Calculated effective electron mass, volume per atom and band gap for crystals that contain oxygen

The table lists effective electron mass, volume per atom and band gap for 10 crystals that contain oxygen. All values were calculated with PBE in CP2K.

| crystal | electron mass (mₑ) | volume per atom (Å³) | band gap (eV) |
|---|---|---|---|
| SrTi2SnO6 (Amm2) | 0.929 | 12.810 | 2.02 |
| GePb2O6 (C222) | 0.356 | 23.351 | 0.60 |
| Sr2TiPbO6 (P4mm) | 0.321 | 15.309 | 0.50 |
| NaTaO3 (P4/mbm) | 0.430 | 12.040 | 2.31 |
| Ca2TiPbO6 (P4/mmm) | 0.180 | 13.707 | 0.44 |
| MgSc2SnO6 (P-6m2) | 0.550 | 12.439 | 1.05 |
| Li2Al2SiGe3O12 (P1) | 0.439 | 10.850 | 3.53 |
| SiSn3O8 (P2) | 0.171 | 11.329 | 0.99 |
| BaTi2SnO6 (Amm2) | 1.089 | 13.527 | 2.22 |
| ZrHfGe2O8 (P2) | 0.633 | 12.684 | 3.15 |

Where the volume per atom is larger, the band gap is usually smaller. The tendency does not hold for BaTi2SnO6 and SiSn3O8. BaTi2SnO6 has a larger volume per atom (13.527 Å³ vs. 11.329 Å³). Its band gap is nonetheless larger (2.22 eV vs. 0.99 eV).

GePb2O6 likewise runs against the tendency when compared with Ca2TiPbO6. The volume per atom of GePb2O6 is 23.351 Å³, which is larger than the 13.707 Å³ of Ca2TiPbO6. Its band gap, however, is 0.60 eV and thus larger than 0.44 eV. With a volume per atom of 12.439 Å³, MgSc2SnO6 nearly matches ZrHfGe2O8 at 12.684 Å³. The band gap is 1.05 eV for MgSc2SnO6 but 3.15 eV for ZrHfGe2O8. Of all entries, GePb2O6 has the largest volume per atom (23.351 Å³). Li2Al2SiGe3O12 has the smallest (10.850 Å³). The 3 crystals that contain lead have a mean volume per atom of 17.456 Å³. The others average 12.240 Å³.

The calculations say nothing about whether each crystal can be made. Some are only known on paper.